Calculations with mTASK in VASP 6.6.1 provide the effective hole mass, effective electron mass and band gap of 7 crystals that contain sulfur, which are set out in the table below. Before these calculations were carried out, the crystal structures had been relaxed with a different method, PBEsol. Whereas the other quantities were calculated, the mean atomic mass is obtained directly from the formula of each crystal.

| crystal | structure | hole mass (mₑ) | electron mass (mₑ) | band gap (eV) | mean atomic mass (u) |
|---|---|---|---|---|---|
| GaAuS2 | I-42d | 0.3 | 0.1 | 0.83 | 82.70 |
| Ga2AgAsSeS | C222_1 | 0.3 | 0.2 | 1.21 | 72.21 |
| Ga2AgAuS4 | I-4 | 0.5 | 0.2 | 1.51 | 71.57 |
| Ga2AgAuS4 | P222_1 | 0.6 | 0.2 | 1.48 | 71.57 |
| ZnAg2SiS4 | I-4 | 1.0 | 0.3 | 3.35 | 54.68 |
| Zn3Al3As2PS3 | Cm | 0.4 | 0.3 | 3.21 | 46.17 |
| Mg2Zn3CdS6 | P31m | 0.7 | 0.3 | 4.26 | 45.79 |

There is a general tendency for the band gap to increase along with the effective hole mass: a larger effective hole mass usually goes together with a larger band gap. Ga2AgAuS4 (P222_1) runs against this tendency: its effective hole mass of 0.6 mₑ is larger than that of Zn3Al3As2PS3 (0.4 mₑ), yet its band gap, 1.48 eV, is smaller than the 3.21 eV found for Zn3Al3As2PS3. The mean effective hole mass is 0.7 mₑ among the 3 crystals that contain zinc and 0.4 mₑ among those that do not.